Calculated Poisson's ratio, transverse speed of sound and band gap of crystals of space group Immm that contain oxygen

I calculated the Poisson's ratio, transverse speed of sound and band gap for 6 crystals of space group Immm that contain oxygen with PBEsol, using Quantum ESPRESSO 7.5, and list the results below.

| crystal | Poisson's ratio | transverse speed of sound (km/s) | band gap (eV) |
|---|---|---|---|
| Sn3PbO8 | 0.3158 | 3.12 | 0.184 |
| Sc2TaNbO8 | 0.2965 | 4.04 | 2.263 |
| HfSi2SnO8 | 0.2783 | 4.41 | 2.535 |
| RbO | 0.3337 | 1.67 | 1.821 |
| Si3PbO8 | 0.2847 | 4.32 | 2.014 |
| Ge3PbO8 | 0.3130 | 3.37 | 0.452 |

The band gap ranges from 0.184 eV for Sn3PbO8 to 2.535 eV for HfSi2SnO8. On the whole, the band gap falls as the Poisson's ratio rises, though not for every pair. The tendency does not hold for Sc2TaNbO8 and Si3PbO8. Although Sc2TaNbO8 has the higher Poisson's ratio, 0.2965 compared with 0.2847, its band gap of 2.263 eV is larger than the 2.014 eV of Si3PbO8. The series Si3PbO8 2.014 eV, Ge3PbO8 0.452 eV, Sn3PbO8 0.184 eV changes only one element, down the group, and the band gap decreases each time. The 3 crystals that contain lead have a mean band gap of 0.883 eV, against 2.206 eV for the others.